Elastic constant C44, transverse speed of sound, bulk modulus and mean nearest-neighbour distance of crystals of space group F-43m

This entry lists 7 crystals of space group F-43m together with their elastic constant C44, transverse speed of sound, bulk modulus and mean nearest-neighbour distance, which I obtained from PBEsol calculations in VASP.

| crystal | C44 (GPa) | transverse speed of sound (km/s) | bulk modulus (GPa) | mean nearest-neighbour distance (Å) |
|---|---|---|---|---|
| Si5CN8 | 230 | 7.35 | 314.4 | 1.724 |
| BaSrHfGeO6 | 112 | 3.78 | 179.6 | 2.110 |
| Fe2CoGe | 136 | 3.10 | 225.7 | 2.439 |
| AlAgPtRu | 95 | 2.14 | 206.9 | 2.666 |
| LuAlNiRe | 57 | 1.97 | 153.4 | 2.715 |
| LiMgRhSn | 75 | 2.69 | 98.0 | 2.748 |
| LiInPtSn | 36 | 1.48 | 96.7 | 2.849 |

On the whole, the elastic constant C44 is higher where the bulk modulus is higher. Compare AlAgPtRu with BaSrHfGeO6: the first has the higher bulk modulus (206.9 GPa against 179.6 GPa) and still the lower elastic constant C44 (95 GPa against 112 GPa). The bulk modulus ranges from 96.7 GPa for LiInPtSn to 314.4 GPa for Si5CN8.